### Calculated maximum atomic spin moment and gap between filled and empty levels of point defects in crystals that contain nitrogen

Calculations with HSEsol in VASP 6.6.1 give the maximum atomic spin moment and gap between filled and empty levels of the 12 point defects in crystals that contain nitrogen listed in the table below. A word on the structures: they were relaxed with PBEsol before the calculations reported here.

| crystal | crystal structure | defect | max. spin moment of an atom (μB) | gap between filled and empty levels (eV) |
|---|---|---|---|---|
| Si2GeN4 | P2_1/m | In-doped, cell of 28 atoms | 0.27 | 0.00 |
| GaAl3N4 | P-43m | C-doped, cell of 32 atoms | 0.29 | 0.00 |
| Ge3N4 | P6_3/m | Ge vacancy, cell of 27 atoms | 0.80 | 0.00 |
| Si3Ge3N8 | Pm | Ge vacancy (site 3 of 3), cell of 27 atoms | 0.79 | 0.00 |
| Si3N4 | P31c | N vacancy (site 2 of 4), cell of 27 atoms | 0.11 | 0.00 |
| Sc2GaN3 | P3m1 | Sc vacancy (site 2 of 4), cell of 35 atoms | 0.50 | 0.03 |
| Ba3BiN | P6_3/mmc | 16.7% Al | 0.16 | 0.33 |
| Y2Nb2SeSN4 | P-6m2 | 25% C | 0.31 | 0.40 |
| Ga3InN4 | P3m1 | In vacancy, cell of 31 atoms | 0.53 | 0.72 |
| Ge3Sn3N8 | Pm | Sn vacancy (site 1 of 3), cell of 27 atoms | 0.63 | 1.27 |
| Sc2AlGaN4 | P3m1 | N interstitial, cell of 33 atoms | 0.32 | 1.33 |
| LiH2N | I-4 | 12.5% C | 0.41 | 3.06 |

For the crystals at hand, the maximum atomic spin moment does not follow the gap between filled and empty levels in any recognisable way. It is useful to split the table. The 3 crystals that contain silicon average 0.00 eV in gap between filled and empty levels, while the others average 0.79 eV.